Density, formation energy, volume per atom and band gap of crystals of space group P4_2/mnm

The density, formation energy, volume per atom and band gap below were calculated for 10 crystals of space group P4_2/mnm with PBEsol, using VASP 6.6.1. Measured band gaps are usually larger than those calculated with PBEsol.

| crystal | density (g/cm³) | formation energy (eV/atom) | volume per atom (Å³) | band gap (eV) |
|---|---|---|---|---|
| Nb2MoO6 | 6.118 | -2.4444 | 11.393 | 0.0 |
| TiNi4As2 | 8.202 | -0.4783 | 12.508 | 0.0 |
| WS2 | 7.624 | -0.4684 | 18.003 | 0.0 |
| HfNi4As2 | 10.385 | -0.5596 | 12.863 | 0.0 |
| ZnF2 | 4.907 | -2.3001 | 11.660 | 3.4 |
| PdF2 | 5.983 | -1.0413 | 13.360 | 0.0 |
| AlAs | 3.519 | -0.3651 | 24.044 | 1.3 |
| Nb2WO6 | 7.520 | -2.4152 | 11.425 | 0.0 |
| AlSb | 3.998 | -0.0378 | 30.893 | 0.7 |
| Na3AgO3 | 3.713 | -1.0497 | 14.364 | 1.5 |

Density and band gap mostly run opposite: a higher density usually comes with a smaller band gap. Not all crystals follow this. ZnF2 has a higher density than AlAs (4.907 g/cm³ against 3.519 g/cm³) but a larger band gap (3.4 eV against 1.3 eV).